# Calculated work function, surface energy and mean nearest-neighbour distance across films with (11-20) faces

The table below lists the work function, surface energy and mean nearest-neighbour distance of 13 films with (11-20) faces, all calculated with LDA in VASP.

```
crystal          crystal structure    film  work function (eV)  surface energy (J/m²)  mean nearest-neighbour distance (Å)
AuPd(11-20)                   R-3m   8.4 Å               5.450                   1.86                               2.7148
MoP(11-20)                 WC type   9.6 Å               4.783                   2.85                               2.3975
AlIr(11-20)                   R-3m   7.0 Å               4.681                   2.46                               2.5438
SnPbSb2(11-20)               P-6m2  10.3 Å               4.673                   0.40                               2.9232
ZnGaNiBi(11-20)               P3m1   8.1 Å               4.495                   0.84                               2.4222
InAg2(11-20)                   R3m   7.6 Å               4.386                   0.81                               2.7529
TaNbN2(11-20)                P-6m2   4.4 Å               4.245                   3.55                               2.0856
Ti2CN(11-20)                  R-3m   7.5 Å               3.943                   3.68                               2.0290
PtBi(11-20)              NiAs type   4.3 Å               3.830                   0.64                               2.6898
HfNbCN(11-20)                  R3m   7.9 Å               3.751                   3.44                               2.1042
Li5InTl(11-20)                 R3m  11.4 Å               3.742                   0.77                               2.6864
LaY(11-20)                 WC type   5.3 Å               3.083                   1.06                               3.3355
ZrTiN2(11-20)                 R-3m   9.3 Å               3.064                   2.99                               2.0726
```

There is a general tendency for the mean nearest-neighbour distance to be smaller in crystals whose surface energy is higher. Exceptions exist. Take LaY(11-20): its surface energy, 1.06 J/m², is higher than that of PtBi(11-20), 0.64 J/m². Yet its mean nearest-neighbour distance, 3.3355 Å, is larger than that of PtBi(11-20), 2.6898 Å. At the top end of the mean nearest-neighbour distance range sits LaY(11-20) with 3.3355 Å, and at the bottom end sits Ti2CN(11-20) with 2.0290 Å.